# Change in volume per atom and distance to the site's neighbours of point defects in crystals that contain tungsten

Calculated change in volume per atom and distance to the site's neighbours of 9 point defects in crystals that contain tungsten. Method r2SCAN, program unnamed.

```
crystal,crystal structure,defect,change in volume (%),mean distance to neighbours (Å)
Ta2W3Si8Ge2,Fmm2,25% Bi,2.6,2.747
AlWO4,C2/m,25% Co,1.9,2.004
Nb4WCN4,P3m1,"S-doped, cell of 40 atoms",1.8,2.341
Ti3WC4,R-3m,"Hf-doped, cell of 32 atoms",1.5,2.226
W3MoSi4Ge4,I4mm,5% In,1.1,2.749
TaW2Si6,C2/m,"Sc-doped, cell of 45 atoms",0.7,2.697
Ti3WSi3Ge,Pm,16.7% Al,0.4,2.803
TaW2C,R-3m,"In-doped, cell of 28 atoms",0.1,2.980
TiWSiGe,Pmm2,"Mo-doped, cell of 32 atoms",0.0,2.791
```

Change in volume per atom tends to fall as distance to the site's neighbours rises in this table. An exception is Ta2W3Si8Ge2 with 25% Bi: its distance to the site's neighbours is larger than that of Hf-doped Ti3WC4 (2.747 Å against 2.226 Å), yet its change in volume per atom is larger (2.6 % against 1.5 %). In-doped TaW2C has the largest distance to the site's neighbours (2.980 Å), and AlWO4 with 25% Co has the smallest distance to the site's neighbours (2.004 Å).